**Calculated densities of crystals that contain beryllium**

The table below lists the densities of 11 crystals that contain beryllium, calculated with PBE in VASP 6.6.1. The mean atomic mass listed in the table is not a calculated result. It follows directly from the chemical formula.

```
crystal               mean atomic mass (u)  density (g/cm³)
Be8H (P-42m)                           8.1             1.76
Na3Be (I4/mmm)                        19.5             1.26
Be4H (P-3m1)                           7.4             1.70
Be7Br (Fm-3m)                         17.9             2.79
Cs2Be3 (Pm-3m)                        58.6             1.80
BeCd3Te4 (Cmmm)                      107.1             6.71
Be2Os (Pnnm)                          69.4             7.84
CaBe2O3 (R-3m)                        17.7             1.90
Be2Se3 (P6mm)                         51.0             4.72
Be2Si (antifluorite)                  15.4             2.08
ZnBe4Se (P4/mmm)                      30.1             3.76
```

The density ranges from 1.26 g/cm³ for Na3Be to 7.84 g/cm³ for Be2Os. Crystals with a higher mean atomic mass tend to have a higher density as well. The tendency does not hold for Na3Be and Be2Si. Although the mean atomic mass of Na3Be is higher (19.5 u, compared with 15.4 u), its density of 1.26 g/cm³ is lower than the 2.08 g/cm³ of Be2Si. Although the atoms of Na3Be are heavier, it is the less dense of the two because they occupy more room: the volume per atom is 25.71 Å³ for Na3Be against 12.29 Å³ for Be2Si.